### Maximum zone-centre phonon frequency without LO shift, minimum optical phonon frequency and volume per atom computed for a set of crystals of 5 elements

This table collects calculated maximum zone-centre phonon frequency without LO shift, minimum optical phonon frequency and volume per atom for 10 crystals of 5 elements, obtained with MACE-MPA-0 in MACE. The mean atomic mass follows from the chemical formula alone.

| crystal | structure | max. phonon at Γ, no LO shift (cm⁻¹) | min. optical phonon at Γ (cm⁻¹) | volume per atom (Å³) | mean atomic mass (u) |
|---|---|---|---|---|---|
| CsAgH4SO5 | Cm | 3241.0 | -100.6 | 15.661 | 29.7 |
| GaInSiGeO7 | P1 | 1001.1 | 106.1 | 11.905 | 36.1 |
| KLaSnBiO6 | F-43m | 711.6 | -252.8 | 15.063 | 60.2 |
| CaZrHfPbO6 | F-43m | 832.3 | -207.5 | 14.383 | 61.3 |
| SrCaHf4Sn2O12 | I4/mmm | 798.8 | -155.5 | 14.318 | 63.6 |
| BaSrHfPbO6 | F-43m | 748.1 | -153.1 | 15.222 | 70.7 |
| BaSrHfPbO6 | P4_2/mmc | 735.6 | -158.8 | 15.255 | 70.7 |
| Ag2SnBiAsS6 | P312 | 263.1 | -74.2 | 22.486 | 73.7 |
| CsRbAgBiCl6 | F-43m | 263.5 | -31.6 | 32.876 | 74.8 |
| BaSrInBiSe6 | F-43m | 195.6 | -76.0 | 32.245 | 102.3 |

The mean atomic mass and the volume per atom tend to rise together across the table. SrCaHf4Sn2O12 has a higher mean atomic mass than CsAgH4SO5, 63.6 u against 29.7 u. Its volume per atom is nevertheless smaller, 14.318 Å³ against 15.661 Å³. The volume per atom ranges from 11.905 Å³ for GaInSiGeO7 to 32.876 Å³ for CsRbAgBiCl6. Crystals that contain oxygen, 7 in number, have a mean volume per atom of 14.544 Å³, while the rest average 29.202 Å³. Although Ag2SnBiAsS6 and CsRbAgBiCl6 are close in mean atomic mass (73.7 u against 74.8 u), their volumes per atom are 22.486 Å³ and 32.876 Å³. The phonon frequencies are tabulated with imaginary values written as negative numbers. A structure with an imaginary frequency is not stable in this form.